This table collects calculated change in volume per atom and density of states near the Fermi level for 11 point defects in crystals that contain aluminium. All values come from r2SCAN calculations carried out in the unnamed code.

| crystal | crystal structure | defect | change in volume (%) | DOS within 0.4 eV of the Fermi level (states/eV per atom) |
|---|---|---|---|---|
| AlPt | P2_13 | Cu-doped, cell of 32 atoms | -0.4 | 0.1 |
| NbAl3 | I4/mmm | 2.08% In | 0.6 | 0.2 |
| AlMoB | Cmcm | C-doped, cell of 30 atoms | -0.4 | 0.2 |
| CrAl10W | P312 | Ge-doped, cell of 36 atoms | 0.2 | 0.2 |
| Al4Ni3 | C2/m | 16.7% Pd | 3.0 | 0.2 |
| MnAl12 | Im-3 | Cd-doped, cell of 26 atoms | 1.4 | 0.3 |
| HfNbAlC | P-6m2 | 25% Zr | 2.5 | 0.3 |
| Al4CoNi3 | P4/mmm | Au-doped, cell of 64 atoms | 1.3 | 0.4 |
| Al6CuIrMo | I4mm | Au-doped, cell of 36 atoms | 1.2 | 0.4 |
| Al2GaCo3 | P4/mmm | Hg-doped, cell of 24 atoms | 2.8 | 0.5 |
| Ti3Al8W | Amm2 | V-doped, cell of 36 atoms | -0.8 | 0.5 |

The density of states near the Fermi level and the change in volume per atom show no clear relation in this table. In this table the largest change in volume per atom belongs to Al4Ni3 with 16.7% Pd (3.0 %) and the smallest to V-doped Ti3Al8W (-0.8 %).